The table lists the effective electron mass, band gap and effective hole mass of 13 crystals that contain potassium, which we calculate with MS2 in VASP.

| crystal | structure | electron mass (mₑ) | band gap (eV) | hole mass (mₑ) |
|---|---|---|---|---|
| K3NaSe2O6 | P-3 | 1.34 | 4.690 | 2.3 |
| KLaZr2O6 | I-42m | 2.41 | 4.008 | 1.3 |
| K3NaTe2O6 | P-3 | 1.20 | 3.747 | 2.1 |
| KAs4ClO6 | P6/mmm | 0.38 | 3.664 | 1.4 |
| KTlBr2 | P-3m1 | 0.43 | 3.577 | 1.2 |
| KAs4BrO6 | P6/mmm | 0.38 | 3.304 | 1.1 |
| KLiNb2O6 | R3 | 0.97 | 3.024 | 1.8 |
| KAs4IO6 | P6/mmm | 0.37 | 2.745 | 0.9 |
| KLiNb2O6 | R32 | 0.50 | 2.137 | 1.9 |
| KTaS3 | R3m | 0.47 | 0.785 | 0.7 |
| K4Ta3NbS12 | R3m | 0.49 | 0.723 | 0.7 |
| K4TaNb3S12 | R3m | 0.51 | 0.637 | 0.7 |
| KNbS3 | R3m | 0.51 | 0.617 | 0.7 |

Going down the group in the series KAs4ClO6 1.4 mₑ, KAs4BrO6 1.1 mₑ, KAs4IO6 0.9 mₑ, we see the effective hole mass decrease step by step. In most cases a larger effective hole mass comes with a larger band gap. KLiNb2O6 (R32) departs from this tendency. Its effective hole mass is larger than that of KTlBr2 (1.9 mₑ against 1.2 mₑ), but its band gap is smaller (2.137 eV against 3.577 eV). Averaging over the 4 crystals that contain sulfur, we obtain an effective hole mass of 0.7 mₑ. The remaining crystals average 1.6 mₑ.